### Table of lattice parameter a, density and maximum zone-centre phonon frequency without LO shift for crystals with the antifluorite structure

Calculated values of lattice parameter a, density and maximum zone-centre phonon frequency without LO shift are tabulated for 7 crystals with the antifluorite structure. The method is WC and the program GPAW. Unlike the other columns, the mean atomic mass comes directly from the formula.

| crystal | a (Å) | density (g/cm³) | mean atomic mass (u) | max. phonon at Γ, no LO shift (cm⁻¹) |
|---|---|---|---|---|
| Li2O | 4.646 | 1.979 | 10 | 530.2 |
| In2Si | 6.647 | 5.828 | 86 | 178.7 |
| K2S | 7.339 | 1.853 | 37 | 164.1 |
| Ga2Au | 6.111 | 9.790 | 112 | 151.4 |
| K2Se | 7.616 | 2.363 | 52 | 120.5 |
| In2Ge | 6.763 | 6.489 | 101 | 119.6 |
| K2Te | 8.099 | 2.573 | 69 | 110.0 |

Crystals with a higher maximum zone-centre phonon frequency without LO shift mostly have a smaller lattice parameter a. In2Si and Ga2Au go against this: In2Si has the higher maximum zone-centre phonon frequency without LO shift (178.7 cm⁻¹ against 151.4 cm⁻¹), yet its lattice parameter a is larger (6.647 Å against 6.111 Å). Of all the entries, K2Te has the largest lattice parameter a, at 8.099 Å. The smallest is that of Li2O, at 4.646 Å. Along K2S 7.339 Å, K2Se 7.616 Å, K2Te 8.099 Å, where one element moves down its group, the lattice parameter a rises throughout. Crystals that contain potassium (3 of them) have an average lattice parameter a of 7.685 Å, and the others one of 6.042 Å.